# Table of maximum gap near the Fermi level and maximum atomic spin moment for point defects in crystals that contain oxygen

We calculate the maximum gap near the Fermi level and maximum atomic spin moment of 13 point defects in crystals that contain oxygen with rSCAN, using VASP 6.6.1, and collect the results in the table below. We take the structures from an earlier relaxation with r2SCAN.

\begin{tabular}{lrrrr}
\hline
crystal & crystal structure & defect & max. gap near the Fermi level (eV) & max. spin moment of an atom (μB) \\
\hline
Sc2SO2 & P6\_3/mmc & Sc vacancy, cell of 29 atoms & 2.39 & 0.136 \\
InCuO2 & R-3m & Zn-doped, cell of 28 atoms & 0.81 & 0.143 \\
WSnO5 & C2 & Bi-doped, cell of 28 atoms & 0.80 & 0.220 \\
CaLi2SiO4 & I-42m & Ca vacancy, cell of 31 atoms & 6.09 & 0.276 \\
Ca4As2O & I4/mmm & 10\% Sn & 0.79 & 0.380 \\
CdSnO3 & R32 & Ag-doped, cell of 30 atoms & 0.20 & 0.397 \\
SiO2 & C2/c & Ag-doped, cell of 24 atoms & 4.53 & 0.399 \\
MgScGaO4 & Imma & Ga vacancy, cell of 27 atoms & 3.02 & 0.431 \\
WMoO6 & P4cc & N-doped, cell of 32 atoms & 0.58 & 0.541 \\
GeSn3O8 & R-3 & Sn vacancy, cell of 23 atoms & 0.74 & 0.628 \\
Ba2TaBiO6 & R-3 & W-doped, cell of 40 atoms & 1.80 & 0.699 \\
NbVMoO8 & Cm & 6.25\% F & 1.58 & 0.876 \\
YV2InO8 & I-4 & V vacancy (site 2 of 2), cell of 23 atoms & 1.35 & 0.902 \\
\hline
\end{tabular}

The maximum gap near the Fermi level ranges from 0.20 eV for Ag-doped CdSnO3 to 6.09 eV for the Ca vacancy in CaLi2SiO4. In this table, maximum atomic spin moment and maximum gap near the Fermi level show no clear relation. A mean maximum gap near the Fermi level of 0.58 eV holds for the 3 crystals that contain tin, against 2.29 eV for the remaining ones. With 0.397 μB and 0.399 μB, Ag-doped CdSnO3 and Ag-doped SiO2 hardly differ in maximum atomic spin moment. Their maximum gaps near the Fermi level, 0.20 eV and 4.53 eV, differ clearly.